Density of states near the Fermi level and Fermi velocity of crystals with the wurtzite structure

Using VASP with SCAN, we computed the density of states near the Fermi level and Fermi velocity of 7 crystals with the wurtzite structure. The table gives the values. Structure relaxation had been done in advance, with r2SCAN.

| crystal | DOS within 0.2 eV of the Fermi level (states/eV per atom) | mean Fermi velocity (×10⁵ m/s) |
|---|---|---|
| WC | 0.24 | 3.54 |
| WAs | 0.89 | 3.73 |
| WN | 0.66 | 4.18 |
| WP | 0.61 | 4.69 |
| PdSe | 0.84 | 4.82 |
| GaSi | 0.38 | 9.10 |
| PtSi | 0.29 | 10.13 |

The highest density of states near the Fermi level in the table was found for WAs, at 0.89 states/eV per atom. The lowest density of states near the Fermi level was that of WC, at 0.24 states/eV per atom. The Fermi velocity did not follow the density of states near the Fermi level in any clear way here. Replacing one element by heavier members of its group gave the series WN 0.66 states/eV per atom, WP 0.61 states/eV per atom, WAs 0.89 states/eV per atom. The density of states near the Fermi level did not move consistently in either direction.